A look at films with (11-20) faces that contain arsenic through their minimum direct gap, ionisation energy and electron affinity

Using GPAW 26.7.0 and the WC method, we computed the minimum direct gap, ionisation energy and electron affinity for 11 films with (11-20) faces that contain arsenic, and the table gathers them in one place. The atomic positions and cell shapes come from an earlier relaxation with PBE, a different method from the one used for the values themselves.

| crystal | crystal structure | film | minimum direct gap (eV) | ionisation energy (eV) | electron affinity (eV) |
|---|---|---|---|---|---|
| In2AsP(11-20) | P3m1 | 4.3 Å | 1.9 | 5.393 | 3.5 |
| GaInAsN(11-20) | R3m | 3.8 Å | 2.0 | 5.321 | 3.5 |
| Ga3SbAsP(11-20) | P3m1 | 4.1 Å | 1.6 | 5.255 | 3.8 |
| Ga2AsP(11-20) | R3m | 6.0 Å | 0.6 | 5.236 | 4.9 |
| Al3SbAs2(11-20) | P3m1 | 8.3 Å | 1.2 | 5.011 | 4.1 |
| Ga2AsN(11-20) | P3m1 | 7.3 Å | 0.6 | 4.979 | 4.4 |
| Ga2SbAs(11-20) | R3m | 4.2 Å | 1.6 | 4.958 | 3.7 |
| Al2InSb2As(11-20) | P3m1 | 8.7 Å | 1.2 | 4.909 | 4.0 |
| GaInSbAs(11-20) | R3m | 6.6 Å | 0.5 | 4.739 | 4.5 |
| GaInBiAs(11-20) | R3m | 6.7 Å | 0.3 | 4.539 | 4.3 |
| InBBiAs(11-20) | R3m | 8.3 Å | 0.5 | 4.409 | 4.0 |

The largest minimum direct gap belongs to GaInAsN(11-20) (2.0 eV), while GaInBiAs(11-20) has the smallest (0.3 eV). As a rule of thumb, the minimum direct gap follows the ionisation energy here. A crystal whose ionisation energy is higher mostly has a minimum direct gap that is larger. One exception is Ga2AsP(11-20). Its ionisation energy of 5.236 eV is higher than the 4.958 eV of Ga2SbAs(11-20), but its minimum direct gap, at 0.6 eV, is smaller than that of Ga2SbAs(11-20), at 1.6 eV. Compare Ga2AsN(11-20) and Ga2SbAs(11-20). Their ionisation energy hardly differs, at 4.979 eV and 4.958 eV, while their minimum direct gap is clearly apart, at 0.6 eV and 1.6 eV.